# Results for crystals of space group P312: lattice parameter a and density

For 11 crystals of space group P312, the table shows the lattice parameter a and density. These were obtained from MACE-MPA-0+D3(BJ) calculations in MACE. Unlike the other columns, the mean atomic mass comes from the formula alone.

```
crystal     a (Å)  mean atomic mass (u)  density (g/cm³)
CaSbAsO6   5.0790                 36.97             4.88
SrMnWO6    5.1567                 46.93             5.68
ScInCu2O4  5.6837                 43.86             5.41
TiGeO4     5.4884                 30.75             2.49
SiGeO4     5.0903                 27.45             2.73
SiPbCl6    6.8515                 56.00             3.04
Si3GeO8    5.0600                 23.74             2.43
GeSnO4     5.4152                 42.56             3.43
SrMnSeO6   4.9793                 35.28             4.57
SrMnSO6    4.8634                 30.07             4.16
BiSbI6     7.4180                136.52             5.45
```

The density of SrMnWO6 is 5.68 g/cm³, the highest in the table. The density of Si3GeO8 is 2.43 g/cm³, the lowest. As a tendency, the mean atomic mass is higher in crystals whose density is higher. This does not hold for every pair. CaSbAsO6 does not fit the pattern when set beside SiPbCl6. Its density is higher (4.88 g/cm³ against 3.04 g/cm³). Its mean atomic mass is lower (36.97 u against 56.00 u). SiPbCl6 has the heavier atoms, yet it is the less dense of the two. The reason is the volume per atom, 30.62 Å³ for SiPbCl6 and 12.58 Å³ for CaSbAsO6. The extra room more than makes up for the extra mass. Among the crystals, 4 contain germanium. Their mean density is 2.77 g/cm³, against 4.74 g/cm³ for the rest. ScInCu2O4 and BiSbI6 are close in density (5.41 g/cm³, 5.45 g/cm³). They differ clearly in mean atomic mass (43.86 u, 136.52 u).

These calculations do not show whether all of these crystals can be made. Some exist only on paper.